# Calculated change in volume per atom and distance to the site's neighbours of point defects in crystals that contain barium

The following table reports calculated change in volume per atom and distance to the site's neighbours for 10 point defects in crystals that contain barium, obtained with r2SCAN+SOC in the unnamed code.

```
crystal,crystal structure,defect,change in volume (%),mean distance to neighbours (Å)
BaMoO3,cubic perovskite,"K-doped, cell of 40 atoms",-1.0,2.8478
BaY2O4,spinel,"Rb-doped, cell of 56 atoms",0.3,2.6072
BaMgF4,Cmc2_1,6.25% Cl,6.6,2.3420
Ba3SiO5,I4/mcm,"S-doped, cell of 36 atoms",4.2,2.1033
Ba3Al3Ga2,P6_3/mmc,"Li-doped, cell of 32 atoms",1.0,2.6890
BaGa6Ir,P4/mmm,"K-doped, cell of 32 atoms",-0.4,3.4475
BaCu6As2,P4/mmm,"Ge-doped, cell of 36 atoms",0.1,2.4391
BaSi2,P6/mmm,"K-doped, cell of 36 atoms",-0.5,3.5172
Ba2SiTe4,P2_1/m,"La-doped, cell of 28 atoms",-2.2,3.3935
BaTiO3,P4mm,25% Sr,-2.1,2.8054
```

With a change in volume per atom of 6.6 %, BaMgF4 with 6.25% Cl stands at the upper end of the range, while La-doped Ba2SiTe4, at -2.2 %, marks the lower end. In general, the change in volume per atom decreases as the distance to the site's neighbours increases, so that a larger distance to the site's neighbours mostly goes with a smaller change in volume per atom. Comparing K-doped BaGa6Ir and BaTiO3 with 25% Sr shows a deviation from this behaviour, since K-doped BaGa6Ir combines a larger distance to the site's neighbours (3.4475 Å against 2.8054 Å) with a change in volume per atom that is larger (-0.4 % against -2.1 %).